A look at substitution energy and distance to the site's neighbours in point defects in crystals that contain titanium

Each of the 13 point defects in crystals that contain titanium in this table comes with its substitution energy and distance to the site's neighbours, as calculated with MACE-MPA-0 in MACE 0.3.16.

```json
[
  {"crystal": "SrTiO3", "crystal structure": "I4/mcm", "defect": "Re-doped, cell of 40 atoms", "substitution energy (eV)": 5.31, "mean distance to neighbours (Å)": 1.981},
  {"crystal": "Ti3WC4", "crystal structure": "R-3m", "defect": "Mg-doped, cell of 32 atoms", "substitution energy (eV)": 3.32, "mean distance to neighbours (Å)": 2.215},
  {"crystal": "TiO2", "crystal structure": "P4_2/mnm", "defect": "Cl-doped, cell of 24 atoms", "substitution energy (eV)": 2.84, "mean distance to neighbours (Å)": 2.402},
  {"crystal": "HfTiSi2", "crystal structure": "P2_1/m", "defect": "Mn-doped, cell of 32 atoms", "substitution energy (eV)": 1.70, "mean distance to neighbours (Å)": 2.637},
  {"crystal": "TiFe4Si3", "crystal structure": "P4/mmm", "defect": "Ge-doped, cell of 32 atoms", "substitution energy (eV)": 1.20, "mean distance to neighbours (Å)": 2.414},
  {"crystal": "Hf3TiO8", "crystal structure": "P-43m", "defect": "Nb-doped, cell of 48 atoms", "substitution energy (eV)": 0.76, "mean distance to neighbours (Å)": 1.911},
  {"crystal": "MgTiSnTe4", "crystal structure": "–", "defect": "Au-doped, sheet, cell of 28 atoms", "substitution energy (eV)": 0.57, "mean distance to neighbours (Å)": 2.816},
  {"crystal": "TiCr2", "crystal structure": "cubic Laves", "defect": "Mn-doped, cell of 24 atoms", "substitution energy (eV)": -0.33, "mean distance to neighbours (Å)": 2.409},
  {"crystal": "Ba2SrTi3O9", "crystal structure": "Amm2", "defect": "La-doped, cell of 30 atoms", "substitution energy (eV)": -1.64, "mean distance to neighbours (Å)": 2.779},
  {"crystal": "TiN", "crystal structure": "rock salt", "defect": "O-doped, cell of 32 atoms", "substitution energy (eV)": -1.69, "mean distance to neighbours (Å)": 2.212},
  {"crystal": "ZrTiN", "crystal structure": "Pmn2_1", "defect": "O-doped, cell of 24 atoms", "substitution energy (eV)": -1.76, "mean distance to neighbours (Å)": 2.219},
  {"crystal": "Ti3InN4", "crystal structure": "Pm-3m", "defect": "O-doped, cell of 32 atoms", "substitution energy (eV)": -1.90, "mean distance to neighbours (Å)": 2.350},
  {"crystal": "Ti2CN", "crystal structure": "R-3m", "defect": "O-doped, cell of 28 atoms", "substitution energy (eV)": -3.53, "mean distance to neighbours (Å)": 2.207}
]
```

No crystal in the table exceeds the distance to the site's neighbours of Au-doped MgTiSnTe4, at 2.816 Å, and none falls below that of Nb-doped Hf3TiO8, at 1.911 Å. In this table, substitution energy and distance to the site's neighbours show no clear connection. All defects are taken as neutral. Their energies assume that atoms are exchanged with the pure elements.